Calculated band gap, ionisation energy and electron affinity for 7 films with (0001) faces are tabulated here. Method: HSE06, program: VASP 6.6.1. These calculations use structures previously relaxed with PBE.

```
crystal,crystal structure,film,band gap (eV),ionisation energy (eV),electron affinity (eV)
K3P(0001),P6_3/mmc,15.2 Å,0.73,2.4,1.663
Y2O3(0001),R-3c,10.1 Å,3.37,4.5,1.129
Ge(0001),P6_3/mmc,"13.3 Å, H-capped",0.79,4.7,3.913
Ge3Br(0001),–,"10 Å, H-capped, Br at the surface",0.60,5.8,5.214
Cu3AgO2(0001),R-3m,12.3 Å,2.04,6.2,4.137
Sn3N4(0001),P6_3/m,8.7 Å,0.86,6.4,5.537
In2S3(0001),R-3c,11.9 Å,1.74,7.4,5.657
```

- Of all entries, In2S3(0001) has the highest ionisation energy at 7.4 eV, while K3P(0001) has the lowest at 2.4 eV.
- Where the ionisation energy is higher, the electron affinity is larger in most cases.
- Y2O3(0001) and K3P(0001) run against this: Y2O3(0001) has the higher ionisation energy (4.5 eV against 2.4 eV), yet its electron affinity is smaller, 1.129 eV against 1.663 eV.